Here we list change in volume per atom and gap between filled and empty levels for 16 nitrogen-doped crystals. The calculations used r2SCAN and were run in the unnamed plane-wave code.

| crystal | crystal structure | defect | change in volume (%) | gap between filled and empty levels (eV) |
|---|---|---|---|---|
| Si5SnC6 | P3m1 | N-doped, cell of 48 atoms | −0.450 | 0.000 |
| C | P6_3/mmc | N-doped, cell of 72 atoms | 0.248 | 0.000 |
| K2PtC2 | P-3m1 | N-doped, cell of 30 atoms | 0.171 | 0.000 |
| CdHClO | P6_3mc | N-doped, cell of 32 atoms | 0.462 | 0.000 |
| SiC | P6_3mc | N-doped, cell of 48 atoms | −0.436 | 0.000 |
| Nb2Cu3O8 | P-1 | N-doped, cell of 26 atoms | −0.231 | 0.355 |
| AgSbS | Pnma | N-doped, cell of 24 atoms | −3.796 | 0.000 |
| HfSiC2 | P3m1 | N-doped, cell of 36 atoms | −0.348 | 0.000 |
| Cu2O | Pn-3m | N-doped, cell of 24 atoms | −0.463 | 0.000 |
| Y2Ti2O7 | Fd-3m | N-doped, cell of 44 atoms | 0.578 | 1.255 |
| Al2CS | R3m | N-doped, cell of 64 atoms | −0.794 | 0.000 |
| BaGeB2O6 | R-3 | N-doped, cell of 40 atoms | 0.580 | 2.184 |
| Ge | P6_3/mmc | N-doped, cell of 48 atoms | −2.006 | 0.000 |
| Sn3Te2Se | P-3m1 | N-doped, cell of 24 atoms | −0.144 | 0.000 |
| TiO2 | Pnnm | N-doped, −1.5% biaxial strain in the (100) plane, cell of 48 atoms | 0.283 | 1.332 |
| ZrO2 | Pca2_1 | N-doped, cell of 24 atoms | 0.694 | 1.657 |

As a rule of thumb, a larger change in volume per atom comes with a larger gap between filled and empty levels in this table. Some crystals do not follow it. N-doped CdHClO is an exception. Its change in volume per atom is larger than that of N-doped Nb2Cu3O8 (0.462 % against −0.231 %). Yet its gap between filled and empty levels is smaller: 0.000 eV against 0.355 eV. The largest change in volume per atom belongs to N-doped ZrO2 (0.694 %). The smallest change in volume per atom belongs to N-doped AgSbS (−3.796 %).